Calculated density and elastic constant C12 of crystals of space group R-3

Here I report calculated density and elastic constant C12 for 13 crystals of space group R-3. All values come from PBEsol calculations carried out in Quantum ESPRESSO 7.5.

```
crystal    density (g/cm³)  C12 (GPa)
NaPF6                 2.51      −3.21
MgSiS3                2.80      65.79
CaMgC2O6              2.88      70.69
MgSiO3                3.77     146.24
MgZrB2O6              3.92     100.15
LiBiF6                4.95      −1.93
MgAg2C2O6             4.97      77.46
ScAlGa2O6             4.98     146.42
MgHfB2O6              5.44      99.08
ZrCdO3                6.35     157.20
GaInO3                6.94     161.96
GeSn3O8               7.31     161.24
ZrCu2WO6              7.42     205.11
```

ZrCu2WO6 shows the highest density in the table, 7.42 g/cm³, while NaPF6 shows the lowest, 2.51 g/cm³. Crystals with a higher elastic constant C12 tend to have a higher density as well. An exception: MgSiO3 has a higher elastic constant C12 than MgAg2C2O6 (146.24 GPa against 77.46 GPa), yet its density of 3.77 g/cm³ is lower than the 4.97 g/cm³ of MgAg2C2O6.